## Work function and density of states near the Fermi level calculated for sheets that contain tellurium

The table below gives the work function and density of states near the Fermi level for 9 sheets that contain tellurium. All values were obtained from r2SCAN calculations carried out in GPAW. Prior to these calculations, the crystal structures were relaxed with PBE+D3(BJ).

| crystal | form | work function (eV) | DOS within 0.2 eV of the Fermi level (states/eV per atom) |
|---|---|---|---|
| NbTeSe | 2 layers | 5.086 | 0.94 |
| ZrHfTe2Se2 | 2 layers | 5.033 | 0.15 |
| ZrTe2 | turned 180°, Te over a deeper Te | 4.942 | 0.28 |
| HfTeSe | 4 layers | 4.855 | 0.14 |
| HfTe2 | 5 layers | 4.833 | 0.22 |
| FeTe | 4 layers | 4.738 | 0.49 |
| PtTe | 3 layers | 4.712 | 0.45 |
| WTe2 | 2 layers | 4.487 | 0.15 |
| B2TeS2 | turned 180°, S over S | 3.728 | 0.26 |

Values of the density of states near the Fermi level span the interval between 0.14 states/eV per atom, found for HfTeSe, and 0.94 states/eV per atom, found for NbTeSe. Across the crystals listed, the density of states near the Fermi level gives no reliable indication of the work function. A mean density of states near the Fermi level of 0.17 states/eV per atom is found for the 3 crystals that contain hafnium, and one of 0.43 states/eV per atom for all others.